## Calculated effective electron mass, formation energy, density and volume per atom across crystals that contain indium

The effective electron mass, formation energy, density and volume per atom of 10 crystals that contain indium fill the table below. None of these numbers is measured. GPAW computes them all with PBEsol. Calculations like these say nothing about whether each crystal can be made, and some of the crystals are purely theoretical.

```
crystal      structure  electron mass (mₑ)  formation energy (eV/atom)  density (g/cm³)  volume per atom (Å³)
LiLu4InS8        F-43m                0.24                       −1.74              5.5                23.060
RbInH4           I-4m2                0.39                       −0.04              3.1                18.017
Li2GaInS4        I-42m                0.23                       −0.99              3.2                21.097
AlIn3O6             R3                0.21                       −1.95              6.7                11.552
AlGaInAs3         Pmm2                0.04                       −0.30              4.9                24.560
AlGaIn2S6           P1                0.24                       −0.71              3.6                23.760
ScInO3             R3c                0.39                       −2.60              5.7                12.130
Mg2InCuS4        I-42m                0.18                       −0.96              3.4                21.648
In2HgS4            I-4                0.15                       −0.49              5.3                25.197
Al2GaIn4As7         C2                0.03                       −0.28              5.1                25.714
```

The table shows an opposing tendency: a larger effective electron mass usually goes with a smaller volume per atom. The trend does not hold for LiLu4InS8 and AlIn3O6. The effective electron mass of LiLu4InS8 (0.24 mₑ) exceeds that of AlIn3O6 (0.21 mₑ), while the volume per atom of LiLu4InS8 (23.060 Å³) is larger than the 11.552 Å³ of AlIn3O6. On average, the effective electron mass comes to 0.13 mₑ for the 4 crystals that contain aluminium and to 0.26 mₑ for the rest.